**Elastic constant C33 and maximum zone-centre phonon frequency without LO shift of crystals of space group I-4m2 from calculation**

Calculated elastic constant C33 and maximum zone-centre phonon frequency without LO shift of 10 crystals of space group I-4m2 are collected in the table. All values were obtained with PBEsol in VASP 6.6.1.

```
crystal,C33 (GPa),"max. phonon at Γ, no LO shift (cm⁻¹)"
Hg5SeS4,68.16,264
GaIn2Bi2P,63.98,266
Mg2HgTe2Se,44.41,272
AlGa2In2Sb5,71.08,315
Mg3Se2S,61.61,350
Al5SbAs4,99.58,374
CaLiGaP2,118.03,455
Y2ScInN4,324.01,478
Si9Sn,141.64,491
Si2PbC3,277.08,747
```

A higher maximum zone-centre phonon frequency without LO shift is, in most cases, accompanied by a higher elastic constant C33. Mg2HgTe2Se departs from this trend. Its maximum zone-centre phonon frequency without LO shift is higher than that of Hg5SeS4 (272 cm⁻¹ against 264 cm⁻¹), yet its elastic constant C33 is lower (44.41 GPa against 68.16 GPa). The elastic constant C33 is highest for Y2ScInN4 (324.01 GPa) and lowest for Mg2HgTe2Se (44.41 GPa). For the 3 crystals that contain selenium, the mean elastic constant C33 is 58.06 GPa. The remaining crystals average 156.49 GPa.